Results for crystals of space group Imma: lattice parameter b and effective electron mass

Using CP2K with PBE, we obtained the lattice parameter b and effective electron mass of 9 crystals of space group Imma, listed in the table below. The mean atomic mass is not a result of the calculations. It follows directly from the formula.

| crystal | b (Å) | mean atomic mass (u) | electron mass (mₑ) |
|---|---|---|---|
| LiBiI4 | 9.021 | 120.6 | 0.420 |
| BaZrPb2O7 | 7.815 | 68.6 | 0.224 |
| ZrHfS4 | 7.398 | 66.3 | 0.306 |
| BaZrSn2O7 | 7.636 | 52.5 | 0.302 |
| CsAlSO | 7.311 | 52.0 | 0.338 |
| LaYZr2O7 | 7.568 | 47.5 | 0.767 |
| BaZrSi2O7 | 7.144 | 36.1 | 0.873 |
| YAlO3 | 7.501 | 32.8 | 0.800 |
| SiO2 | 9.615 | 20.0 | 2.243 |

As the mean atomic mass grows, the effective electron mass tends to fall, though not in every case. An exception appears between LiBiI4 (mean atomic mass 120.6 u, effective electron mass 0.420 mₑ) and BaZrSn2O7 (mean atomic mass 52.5 u, effective electron mass 0.302 mₑ). The mean atomic mass is higher for LiBiI4, but its effective electron mass is larger. SiO2 reaches the largest effective electron mass in the table (2.243 mₑ), while BaZrPb2O7 has the smallest (0.224 mₑ).